Listed here are the mean nearest-neighbour distance and surface energy of 12 films with (11-20) faces. All values were obtained from PET-OMat-S calculations run in UPET.

| crystal | crystal structure | film | mean nearest-neighbour distance (Å) | surface energy (J/m²) |
|---|---|---|---|---|
| SiC(11-20) | R-3m | 4.6 Å | 1.6366 | 2.4 |
| ScGaN2(11-20) | P3m1 | 5.1 Å | 1.9554 | 1.4 |
| TaNbC2(11-20) | P-6m2 | 9.3 Å | 2.0935 | 1.9 |
| Nb2C(11-20) | CdI2 type | 6.3 Å | 2.1208 | 2.9 |
| ScInN2(11-20) | R-3m | 9.9 Å | 2.1679 | 1.9 |
| CoNiSi4(11-20) | R-3m | 3.8 Å | 2.2986 | 1.5 |
| CoRh(11-20) | WC type | 7.9 Å | 2.5096 | 2.4 |
| CuAgAuSn(11-20) | P3m1 | 4.2 Å | 2.6200 | 0.7 |
| MgZnTe2(11-20) | P3m1 | 4.4 Å | 2.6432 | 0.2 |
| NaYbS2(11-20) | R-3m | 5.8 Å | 2.6570 | 0.9 |
| AlGaIn3Sb5(11-20) | R3m | 9.0 Å | 2.7723 | 0.4 |
| YCd2(11-20) | P6/mmm | 9.9 Å | 3.0240 | 0.9 |

A higher surface energy mostly goes together with a smaller mean nearest-neighbour distance in this table. A counterexample is given by CoRh(11-20) and ScGaN2(11-20). Although CoRh(11-20) has the higher surface energy (2.4 J/m² against 1.4 J/m²), a larger mean nearest-neighbour distance is obtained for it (2.5096 Å against 1.9554 Å).

This is also observed for YCd2(11-20) and MgZnTe2(11-20). Here, YCd2(11-20) is found to have the higher surface energy of the two (0.9 J/m², against 0.2 J/m² for MgZnTe2(11-20)), but a mean nearest-neighbour distance of 3.0240 Å, which is larger than the 2.6432 Å of MgZnTe2(11-20). Of all entries, Nb2C(11-20) has the highest surface energy, at 2.9 J/m², while MgZnTe2(11-20) has the lowest surface energy, at 0.2 J/m². Of the crystals listed, 3 contain carbon. Their mean surface energy is 2.4 J/m², against 1.1 J/m² for the remainder.